Calculated density, lattice parameter a and band gap of crystals with the cubic perovskite structure that contain oxygen

For 6 crystals with the cubic perovskite structure that contain oxygen, the density, lattice parameter a and band gap were calculated with VASP at the BLYP level. The results are given in the table. The column for the mean atomic mass is given by the formula and does not depend on the calculations.

<table>
<tr><th>crystal</th><th>mean atomic mass (u)</th><th>density (g/cm³)</th><th>a (Å)</th><th>band gap (eV)</th></tr>
<tr><td>SnPbO3</td><td>74.8</td><td>8.57</td><td>4.1694</td><td>0.633</td></tr>
<tr><td>BaTaO3</td><td>73.3</td><td>8.33</td><td>4.1793</td><td>0.000</td></tr>
<tr><td>BaSnO3</td><td>60.8</td><td>6.62</td><td>4.2416</td><td>0.000</td></tr>
<tr><td>PbTiO3</td><td>60.6</td><td>7.83</td><td>4.0049</td><td>1.670</td></tr>
<tr><td>BaZrO3</td><td>55.3</td><td>5.86</td><td>4.2802</td><td>3.123</td></tr>
<tr><td>KTaO3</td><td>53.6</td><td>6.63</td><td>4.0649</td><td>2.087</td></tr>
</table>

A tendency is observed for the density to be higher where the mean atomic mass is higher. Not every pair fits. For BaSnO3 the mean atomic mass is 60.8 u and the density is 6.62 g/cm³. For PbTiO3 they are 60.6 u and 7.83 g/cm³. The density of BaSnO3 is lower, although its mean atomic mass is higher. Heavier atoms and a lower density are both found for BaSnO3 relative to PbTiO3. The explanation lies in the room the atoms take up: a volume per atom of 15.26 Å³ is obtained for BaSnO3, compared with 12.85 Å³ for PbTiO3. With density given by mean atomic mass over volume per atom, the volume difference determines the order. The highest density in the table is found for SnPbO3 (8.57 g/cm³), and the lowest for BaZrO3 (5.86 g/cm³).